# A look at electron affinity and minimum direct gap in films that contain tin

The following table brings together 12 films that contain tin, with electron affinity and minimum direct gap for each, as calculated with LDA in the program GPAW. The structures themselves were not optimized in this step but had already been relaxed with PBEsol.

```
crystal         crystal structure                    film  electron affinity (eV)  minimum direct gap (eV)
GeSnTe2(11-20)               C2/m                   8.6 Å                   4.101                      0.5
Mg2Sn(110)           antifluorite                   9.5 Å                   3.640                      0.3
Sn2TeS(010)                    Cm                   6.4 Å                   4.234                      0.3
SnS(110)                     Pnma                   9.4 Å                   4.587                      0.7
TiSnS4(110)                  Imma                   7.5 Å                   5.748                      0.5
Si3SnC4(11-20)               P3m1                   6.4 Å                   4.684                      0.9
Si6SnC(11-20)                 R3m                   3.7 Å                   4.626                      0.6
BeSnP2(110)                     –  10 Å, P at the surface                   4.925                      0.7
Hf3Sn2O10(100)                  –  9 Å, Sn at the surface                   5.505                      0.7
SnSiO4(100)               P-42_1m                   6.7 Å                   6.054                      1.7
Si3GeSn2(100)                Imm2         8.2 Å, H-capped                   3.810                      0.8
SnF2(001)                P4_12_12                   6.2 Å                   3.060                      3.0
```

SnF2(001) has the smallest electron affinity in the table (3.060 eV), and SnSiO4(100) the largest (6.054 eV). Comparing the minimum direct gap with the electron affinity reveals no obvious pattern among these crystals.